### Change in volume per atom and maximum gap near the Fermi level across point defects in crystals that contain titanium

Here we have 12 point defects in crystals that contain titanium, and for each one the table lists the change in volume per atom and maximum gap near the Fermi level, which we calculated with PBEsol in Quantum ESPRESSO 7.5.

| crystal | crystal structure | defect | change in volume (%) | max. gap near the Fermi level (eV) |
|---|---|---|---|---|
| BaSr7Ti8O24 | Pm-3m | Na-doped, cell of 40 atoms | -0.3 | 1.9 |
| TiSiO4 | F-43m | Ga-doped, cell of 24 atoms | -0.1 | 3.9 |
| Ba2HfTiO6 | Fm-3m | Zr-doped, cell of 40 atoms | 0.2 | 2.4 |
| SrTiO3 | cubic perovskite | N-doped, cell of 40 atoms | 0.5 | 1.2 |
| Ba2TiPbO6 | Fm-3m | N-doped, cell of 30 atoms | 0.7 | 0.6 |
| Cs2TiF6 | P-3m1 | 8.33% O | 0.7 | 2.7 |
| TiO2 | P4_2/mnm | 25% Pd | 1.2 | 0.2 |
| BaTiB2O6 | R-3 | Zr-doped, cell of 40 atoms | 2.2 | 2.7 |
| Mg2TiGeO6 | R3 | Au-doped, cell of 40 atoms | 2.5 | 1.1 |
| HfTiO4 | C2 | 25% F | 4.5 | 3.2 |
| BaTiO3 | R3m | 25% In | 4.6 | 3.0 |
| TiSi3O8 | Immm | As-doped, cell of 36 atoms | 19.4 | 0.6 |

Among these crystals, Ga-doped TiSiO4 has the largest maximum gap near the Fermi level, 3.9 eV, while TiO2 with 25% Pd has the smallest, 0.2 eV. Maximum gap near the Fermi level and change in volume per atom don't seem to be connected in any clear way for these crystals.